We calculated the effective electron mass and minimum direct gap for 9 crystals of two elements, using GLLB-SC in GPAW 26.7.0, and collected the results in the table that follows. The starting point is a set of structures relaxed with PBE, a different method from the one behind these results. We didn't calculate the mean atomic mass. You can read it off the chemical formula.

```
crystal	structure	electron mass (mₑ)	minimum direct gap (eV)	mean atomic mass (u)
TiO2	P3_121	1.4	5.803	26.6
GeO2	P4_12_12	0.5	6.062	34.9
LiCl	NiAs type	0.5	10.284	21.2
ZnF2	Pbcn	0.5	6.772	34.5
SnO2	P3_121	0.4	4.271	50.2
Ga2O3	C2/m	0.3	4.194	37.5
Si13Ge3	Cm	0.3	1.295	36.4
Si4Sn	Cm	0.3	0.839	46.2
GaN	P6_3/mmc	0.2	2.164	41.9
```

Looking across the table, a larger effective electron mass tends to come with a larger minimum direct gap. Compare TiO2 with LiCl. The effective electron mass is larger for TiO2 (1.4 mₑ against 0.5 mₑ), but the minimum direct gap of TiO2 is smaller (5.803 eV against 10.284 eV). LiCl comes out with the largest minimum direct gap in the table, 10.284 eV, while Si4Sn has the smallest, 0.839 eV.